Table of densities of states near the Fermi level for crystals of three elements

The data cover 8 crystals of three elements. Their densities of states near the Fermi level were computed in Elk 10.4.9 at the PBEsol level. These calculations start from structures relaxed with LDA. No calculation was needed for the mean atomic mass. The formula determines it.

| crystal | structure | mean atomic mass (u) | DOS within 0.2 eV of the Fermi level (states/eV per atom) |
|---|---|---|---|
| Li2AuBi | Heusler | 104.96 | 0.293 |
| Hf3CN2 | P-3m1 | 95.92 | 0.264 |
| TaNbC2 | P-6m2 | 74.47 | 0.790 |
| TiTaCo6 | P4/mmm | 72.80 | 1.058 |
| Li2AuAs | Heusler | 71.44 | 0.284 |
| TiWC2 | R-3m | 63.93 | 0.302 |
| CdCuO2 | P3m1 | 51.99 | 0.742 |
| Al2PN | P-4m2 | 24.74 | 0.102 |

These data show no clear dependence of the density of states near the Fermi level on the mean atomic mass. TiTaCo6 has the highest density of states near the Fermi level, with 1.058 states/eV per atom. Al2PN has the lowest, with 0.102 states/eV per atom. TiTaCo6 and Li2AuAs agree closely in mean atomic mass, with 72.80 u and 71.44 u. They differ clearly in density of states near the Fermi level, with 1.058 states/eV per atom and 0.284 states/eV per atom.